For 12 films with (110) faces, surface energy and mean nearest-neighbour distance were computed using Stillinger-Weber in LAMMPS, and the results are collected below.

```
crystal       crystal structure    film  surface energy (J/m²)  mean nearest-neighbour distance (Å)
CdTe(110)           zinc blende   7.0 Å                    0.6                                2.817
HgTe(110)           zinc blende   6.9 Å                    0.4                                2.797
HgZnTe2(110)              I-42d  13.4 Å                    0.6                                2.685
ZnTe(110)           zinc blende  17.5 Å                    0.7                                2.642
HgSe(110)           zinc blende  17.4 Å                    0.5                                2.634
CdSe(110)           zinc blende  11.0 Å                    0.8                                2.620
Cd3SeS2(110)             Cmc2_1   6.3 Å                    0.9                                2.544
HgS(110)            zinc blende  16.7 Å                    0.7                                2.536
CdS(110)            zinc blende  16.5 Å                    0.9                                2.526
ZnSe(110)           zinc blende   8.0 Å                    1.0                                2.455
ZnS(110)            zinc blende  15.2 Å                    1.2                                2.340
GaN(110)            zinc blende   9.6 Å                    2.4                                1.954
```

The mean nearest-neighbour distance mostly runs against the surface energy here, with some exceptions. CdTe(110) and HgSe(110) go against this: CdTe(110) has the higher surface energy (0.6 J/m² against 0.5 J/m²), yet its mean nearest-neighbour distance is larger, 2.817 Å against 2.634 Å. Averaged over the 4 crystals that contain mercury, the surface energy is 0.6 J/m², against 1.1 J/m² for the rest. Of all entries, GaN(110) has the highest surface energy (2.4 J/m²) and HgTe(110) the lowest (0.4 J/m²).